Hydrogen interstitials and their computed maximum shift of a host atom, defect formation energy and density of states near the Fermi level

These are my PBE results from CP2K 2026.2 for 6 hydrogen interstitials, listing the maximum shift of a host atom, defect formation energy and density of states near the Fermi level of each.

```
crystal  crystal structure                                                                      defect  max. shift of a host atom (Å)  defect formation energy (eV)  DOS within 0.4 eV of the Fermi level (states/eV per atom)
Ru                     fcc                                            H interstitial, cell of 28 atoms                          0.038                         0.166                                                       1.03
NiSbTe4               P2/m                                            H interstitial, cell of 25 atoms                          0.613                         0.493                                                       0.56
KTiO3                 P4mm                                            H interstitial, cell of 31 atoms                          0.447                        -2.021                                                       0.40
Li3Pb                Fm-3m                                            H interstitial, cell of 33 atoms                          0.171                         0.401                                                       0.31
ReWO6               P4/mmm                                            H interstitial, cell of 33 atoms                          0.136                         1.835                                                       0.19
HfB2                P6/mmm  H interstitial, +1.6% biaxial strain in the (0001) plane, cell of 25 atoms                          0.058                         1.711                                                       0.13
```

I get the largest maximum shift of a host atom for the H interstitial in NiSbTe4, 0.613 Å, and the smallest maximum shift of a host atom for the H interstitial in Ru, 0.038 Å. In this set, the maximum shift of a host atom and the density of states near the Fermi level don't seem to be connected in any obvious way. The defect energies are for neutral defects, with atoms exchanged with the pure elements.